For this report I calculated the density and minimum optical phonon frequency of 18 crystals of space group P-3m1, using MACE-MPA-0 in MACE, and the results are gathered in the table below. Unlike the other columns, the mean atomic mass comes straight from the formula rather than from the calculations.

| crystal | mean atomic mass (u) | density (g/cm³) | min. optical phonon at Γ (cm⁻¹) |
|---|---|---|---|
| CuAu3Sn4 | 141.16 | 10.31 | 36 |
| NiSn2 | 98.70 | 7.78 | 74 |
| Al3Pt2 | 94.22 | 9.68 | 99 |
| Ni2Ru3 | 84.12 | 10.02 | 63 |
| NiMo2 | 83.53 | 9.59 | 20 |
| NiPtS2 | 79.47 | 8.76 | 11 |
| Ta3Nb3C2N4 | 75.13 | 11.19 | −56 |
| LaLuO3 | 72.38 | 8.26 | 49 |
| Ba3Nb2PbO9 | 63.27 | 6.28 | −103 |
| Mn3Ga2Co6Ge | 60.87 | 8.56 | 93 |
| Be2PbS3 | 53.57 | 5.42 | −292 |
| Sr3Sc2HfO9 | 45.02 | 5.29 | −125 |
| Sr3TiNb2O9 | 42.70 | 5.38 | 65 |
| Zr2NbO6 | 41.26 | 6.16 | 89 |
| SrNbAl2O6 | 33.05 | 4.53 | 96 |
| Cr3CN2 | 32.67 | 6.53 | −68 |
| Li2SnN2 | 32.12 | 5.15 | 212 |
| Li4AlGa3O8 | 24.49 | 3.71 | −202 |

For these crystals, the minimum optical phonon frequency and the mean atomic mass seem to vary independently of each other. The minimum optical phonon frequency ranges from −292 cm⁻¹ for Be2PbS3 up to 212 cm⁻¹ for Li2SnN2. For the 3 crystals that contain tin, the average minimum optical phonon frequency comes to 107 cm⁻¹, against −17 cm⁻¹ for the remaining crystals. Following the usual convention, imaginary phonon frequencies are given in the table as negative numbers. A structure with such a frequency is not stable in this form. It should be remembered that these calculations cannot tell us whether every one of these crystals can be made. Some are known only on paper.